Table of bulk modulus, birefringence and shear modulus for crystals that contain silicon

I ran r2SCAN calculations in the unnamed plane-wave code for 17 crystals that contain silicon, and the table gives their bulk modulus, birefringence and shear modulus.

| crystal | bulk modulus (GPa) | birefringence, extraordinary less ordinary index | shear modulus (GPa) |
|---|---|---|---|
| SiO2 (P4_12_12) | 14.6 | -0.0037 | 42.5 |
| SiO2 (I-42d) | 25.4 | 0.0034 | 31.4 |
| SiO2 (P3_221) | 38.2 | 0.0091 | 44.0 |
| TiSiO4 (F-43m) | 121.6 | 0.0000 | 27.7 |
| Th2SiGeO8 (I-4m2) | 172.3 | 0.0662 | 57.5 |
| SiSnC2 (P3m1) | 172.6 | 0.1424 | 124.9 |
| ThSiO4 (I4_1/amd) | 177.2 | 0.0577 | 60.4 |
| TiPtSi (half-Heusler) | 179.5 | 0.0000 | 77.5 |
| VCoSi (half-Heusler) | 208.6 | 0.0000 | 118.3 |
| ZnSiO3 (R-3) | 215.0 | 0.0255 | 76.9 |
| LuNbSiGeO8 (I-4m2) | 215.4 | 0.0843 | 97.3 |
| SiGe5N8 (I-4) | 219.3 | -0.0044 | 119.3 |
| Si7GeC8 (P3m1) | 222.9 | 0.0536 | 196.5 |
| Ca2SiGeO6 (Fm-3m) | 224.3 | 0.0000 | 151.2 |
| Si3N4 (P6_3/m) | 255.0 | 0.0199 | 131.4 |
| Si5GeN8 (I-4) | 263.9 | 0.0021 | 154.4 |
| SiO2 (rutile) | 310.4 | 0.0469 | 226.5 |

In this set, SiSnC2 has the highest birefringence and SiGe5N8 the lowest birefringence, with values of 0.1424 and -0.0044. There is no clear trend linking the shear modulus to the birefringence in these results.